# Computed bulk modulus, maximum zone-centre phonon frequency without LO shift and shear modulus of crystals of space group Pm

For 15 crystals of space group Pm, we calculated the bulk modulus, maximum zone-centre phonon frequency without LO shift and shear modulus with SevenNet-0, using SevenNet. The results are given below. The mean atomic mass is not a calculated result but follows directly from the chemical formula.

```
crystal      bulk modulus (GPa)  mean atomic mass (u)  max. phonon at Γ, no LO shift (cm⁻¹)  shear modulus (GPa)
HfSi2GeO8                 247.4                    36                                869.51               129.83
Ta3AgW4                   243.3                   173                                198.14                38.69
Ti3Nb2Cr3N8               188.3                    37                                629.33                60.84
TiTaNb2O8                 184.4                    45                                574.02                66.59
Co3PtSiGe                 184.1                    79                                369.50                34.23
Ta2W2Si5Ge3               168.7                    91                                299.05                53.32
Ni8Si7Ge                  161.4                    46                                359.97                37.01
NiPdPt2Si4                151.0                    83                                350.51                35.04
Ni3PdSiGe3                138.9                    66                                349.96                29.83
Pt4Si3Ge3                 107.3                   108                                367.33                18.53
ZnBe3SO3                  104.4                    22                                882.95                57.22
Ga2In2SbP3                 50.5                    73                                322.61                20.37
Ge3Sn2Pb3                  37.1                   135                                189.58                 7.68
Cd4Te2SeS                  36.9                   102                                225.59                10.03
Mg7HgTe8                   35.7                    87                                258.64                11.84
```

The maximum zone-centre phonon frequency without LO shift spans from 189.58 cm⁻¹ for Ge3Sn2Pb3 to 882.95 cm⁻¹ for ZnBe3SO3. A higher mean atomic mass is, in most cases, accompanied by a lower maximum zone-centre phonon frequency without LO shift. Compared with Ga2In2SbP3, Pt4Si3Ge3 has a higher mean atomic mass (108 u against 73 u) but a higher maximum zone-centre phonon frequency without LO shift (367.33 cm⁻¹ against 322.61 cm⁻¹), contrary to the trend. Separating the 3 crystals that contain oxygen from the rest gives a mean maximum zone-centre phonon frequency without LO shift of 775.49 cm⁻¹ for this group and 326.68 cm⁻¹ for the remainder.